Calculated mean nearest-neighbour distance, effective electron mass, density and formation energy of crystals that contain mercury

This table contains 8 crystals that contain mercury. Their mean nearest-neighbour distance, effective electron mass, density and formation energy were computed in VASP with PBE.

| crystal | mean nearest-neighbour distance (Å) | electron mass (mₑ) | density (g/cm³) | formation energy (eV/atom) |
|---|---|---|---|---|
| Zn7HgS8 (P3m1) | 2.3709 | 0.156 | 4.5 | -0.706 |
| RbHg2BO3F2 (R32) | 1.9275 | 0.501 | 4.9 | -1.527 |
| Rb3KHg2O4 (Amm2) | 2.3099 | 0.737 | 5.0 | -1.048 |
| Mg2Zn3Cd2HgTe8 (Cm) | 2.7342 | 0.079 | 5.3 | -0.514 |
| Zn7HgSe7S (Pm) | 2.4657 | 0.080 | 5.4 | -0.634 |
| Mg2Hg3SeS4 (R3m) | 2.5337 | 0.063 | 5.5 | -0.610 |
| MgHgTeSe (Pmm2) | 2.6998 | 0.059 | 5.6 | -0.598 |
| Cs2HgPbF6 (P4/mmm) | 2.5376 | 0.508 | 5.9 | -2.261 |

The highest density in the table is found for Cs2HgPbF6 (5.9 g/cm³), the lowest for Zn7HgS8 (4.5 g/cm³). Crystals with a higher density tend to have a larger mean nearest-neighbour distance as well. Against the trend, a higher density is found for Mg2Hg3SeS4 than for Mg2Zn3Cd2HgTe8 (5.5 g/cm³ and 5.3 g/cm³), whereas the mean nearest-neighbour distance of Mg2Hg3SeS4 is smaller: 2.5337 Å, compared with 2.7342 Å. For the 3 entries that contain selenium, the mean density comes to 5.5 g/cm³. The other entries give a mean of 5.1 g/cm³. With PBE, volumes are usually slightly overestimated compared with measurement, and densities are therefore slightly too low.